**Values of maximum zone-centre phonon frequency without LO shift and band gap for crystals that contain selenium**

For 14 crystals that contain selenium, the table gives the maximum zone-centre phonon frequency without LO shift and band gap as calculated with HSE06+D3 in VASP 6.6.1.

| crystal | structure | max. phonon at Γ, no LO shift (cm⁻¹) | band gap (eV) |
|---|---|---|---|
| In2TeSe | P-6m2 | 216.2 | 0.719 |
| MoSe2 | R3m | 370.7 | 1.472 |
| MgGa2Se4 | R-3m | 334.0 | 1.317 |
| Sb2Se3 | Pnma | 241.1 | 1.423 |
| InSe | R3m | 230.0 | 1.217 |
| GaSe | P6_3/mmc | 311.6 | 1.950 |
| MgSc2Se4 | R-3m | 370.3 | 2.385 |
| SnSe2 | CdI2 type | 258.8 | 1.451 |
| SeC | Pnma | 1101.9 | 4.188 |
| InSe | P-6m2 | 229.9 | 1.220 |
| H2SeC4N | P2_1/c | 3224.3 | 3.722 |
| Mg2Al2Se5 | P-3m1 | 486.5 | 2.210 |
| Al2TeSe | P-6m2 | 457.4 | 1.721 |
| MoSe2 | P6_3/mmc | 373.0 | 1.433 |

The band gap of SeC, 4.188 eV, is the largest in the table, and that of In2TeSe, 0.719 eV, is the smallest. On the whole, the maximum zone-centre phonon frequency without LO shift rises with the band gap, though not in every case. An exception is GaSe: its band gap is larger than that of MoSe2 (P6_3/mmc) (1.950 eV against 1.433 eV), yet its maximum zone-centre phonon frequency without LO shift is lower (311.6 cm⁻¹ against 373.0 cm⁻¹). MgSc2Se4 and Al2TeSe form another exception. Although the band gap of MgSc2Se4 is larger (2.385 eV against 1.721 eV), its maximum zone-centre phonon frequency without LO shift is lower (370.3 cm⁻¹ against 457.4 cm⁻¹). A mean band gap of 1.052 eV holds for the 3 crystals that contain indium, and one of 2.116 eV for the others.